## Crystals that contain oxygen and their density and effective hole mass

We consider here 10 crystals that contain oxygen, whose density and effective hole mass were computed with PBEsol in VASP and are listed in the table that follows.

| crystal | structure | density (g/cm³) | hole mass (mₑ) |
|---|---|---|---|
| HfSi2Ge4SnO16 | Cm | 6.41 | 1.436 |
| Li2CrCoO4 | C2/m | 4.78 | 2.690 |
| Ba2ScTaO6 | Pmm2 | 7.17 | 1.635 |
| LaLuYAlO6 | R3 | 6.63 | 2.682 |
| La2ZrPbO6 | R32 | 6.56 | 2.094 |
| SrCaTi2O6 | Amm2 | 4.54 | 1.216 |
| Mg2AlIn3O8 | R-3m | 5.42 | 1.303 |
| RbK2Nb3O9 | P3m1 | 4.99 | 1.671 |
| YInSeO | R3m | 5.49 | 0.445 |
| PbTe2O6 | P2_1/c | 6.39 | 2.032 |

No crystal in the table exceeds Ba2ScTaO6 in density (7.17 g/cm³), and none falls below SrCaTi2O6 (4.54 g/cm³). No evident connection between the density and the effective hole mass emerges from these values.